With MACE-MPA-0 in MACE, the maximum zone-centre phonon frequency without LO shift, lattice parameter a and formation energy were calculated for 18 crystals of the Cu3Au type. The results are listed in the table.

| crystal | max. phonon at Γ, no LO shift (cm⁻¹) | a (Å) | formation energy (eV/atom) |
|---|---|---|---|
| HgSb3 | 52 | 4.7559 | 0.253 |
| MgPb3 | 112 | 4.8947 | -0.004 |
| Ta3Ni | 122 | 3.9889 | 0.047 |
| LaPd3 | 128 | 4.2508 | -0.807 |
| Ir3Pb | 138 | 4.0469 | 0.432 |
| AlIn3 | 138 | 4.6165 | 0.116 |
| Zn3Au | 147 | 3.9460 | -0.125 |
| TaPt3 | 157 | 3.9884 | -0.541 |
| Ag3Pd | 162 | 4.1008 | -0.060 |
| AuPt3 | 163 | 4.0101 | 0.071 |
| Ti3Hg | 167 | 4.1177 | -0.037 |
| InIr3 | 175 | 3.9826 | 0.120 |
| NiPt3 | 193 | 3.8817 | -0.062 |
| Co3Pd | 211 | 3.6501 | 0.073 |
| Ni3Pd | 241 | 3.6469 | 0.038 |
| CoNi3 | 261 | 3.5254 | 0.013 |
| MgTi3 | 269 | 4.1511 | 0.160 |
| Al3Pt | 320 | 3.8931 | -0.483 |

Of all entries, the maximum zone-centre phonon frequency without LO shift of Al3Pt is highest (320 cm⁻¹). That of HgSb3 is lowest (52 cm⁻¹). A tendency is seen between maximum zone-centre phonon frequency without LO shift and lattice parameter a. Where the maximum zone-centre phonon frequency without LO shift is higher, the lattice parameter a is mostly smaller. MgTi3 is an exception. Its maximum zone-centre phonon frequency without LO shift is higher than that of Zn3Au (269 cm⁻¹ against 147 cm⁻¹). Yet its lattice parameter a, 4.1511 Å, is larger than that of Zn3Au, 3.9460 Å.